For this part of the report, 9 crystals of space group Imm2 were calculated with PBE in VASP 6.6.1, and their effective hole mass, density and volume per atom are given in the table.

```
crystal      hole mass (mₑ)  density (g/cm³)  volume per atom (Å³)
CaZn2TeS2               0.9              3.8                 26.63
Al3Sb2As                0.2              4.0                 27.86
InBiTeS2                1.3              4.4                 39.12
Sc2GaIn2Sb5             0.4              4.7                 35.24
Y2Sc3Ga2N7              0.4              5.4                 12.06
Zn4HgTeSe4              0.1              5.8                 26.10
Sc4GaIn2N7              0.5              5.8                 11.76
Al2SnPbO6               1.7              7.2                 11.05
Hf3Ti3N8                0.7              7.7                 12.21
```

The density ranged from 3.8 g/cm³ for CaZn2TeS2 to 7.7 g/cm³ for Hf3Ti3N8. I found that a higher density usually went together with a smaller volume per atom. InBiTeS2 and CaZn2TeS2 went against this. With 4.4 g/cm³, InBiTeS2 had a higher density than CaZn2TeS2, which had 3.8 g/cm³. Even so, the volume per atom of InBiTeS2, 39.12 Å³, was larger than that of CaZn2TeS2, 26.63 Å³. The higher density of InBiTeS2 came from its heavier atoms. Its mean atomic mass was 103.1 u, compared with 60.4 u for CaZn2TeS2, and this outweighed its larger volume per atom. The 3 crystals that contain nitrogen had a mean density of 6.3 g/cm³, while the mean for the remaining crystals was 5.0 g/cm³.